We report the volume per atom and band gap of 11 crystals of space group C2. The values were obtained from LDA calculations in SIESTA.

| crystal | volume per atom (Å³) | band gap (eV) |
|---|---|---|
| AgWP2Se6 | 22.761 | 0.0 |
| TaNbCN | 10.784 | 0.0 |
| Ga2In8As8PN | 24.891 | 0.0 |
| WC3O8 | 8.885 | 0.0 |
| Cd2Sn2As3P | 26.786 | 0.0 |
| In2CuAgTe2Se2 | 28.102 | 0.0 |
| LiSbTe2 | 27.491 | 0.3 |
| CrAgP2Se6 | 22.026 | 0.4 |
| ZnCd2Te3 | 31.263 | 0.9 |
| Li2Ga2TeS3 | 21.282 | 2.5 |
| Si3Ge3N8 | 10.315 | 3.2 |

The largest volume per atom in the table belongs to ZnCd2Te3, at 31.263 Å³, and the smallest volume per atom to WC3O8, at 8.885 Å³. The data give no clear sign that the band gap depends on the volume per atom. Measured band gaps are usually larger than those obtained with LDA. The volumes from LDA are usually slightly smaller than measured. Consequently, the densities are slightly overestimated. Not all crystals considered here are necessarily possible to make. Some exist only on paper, and calculations of this kind do not decide the question.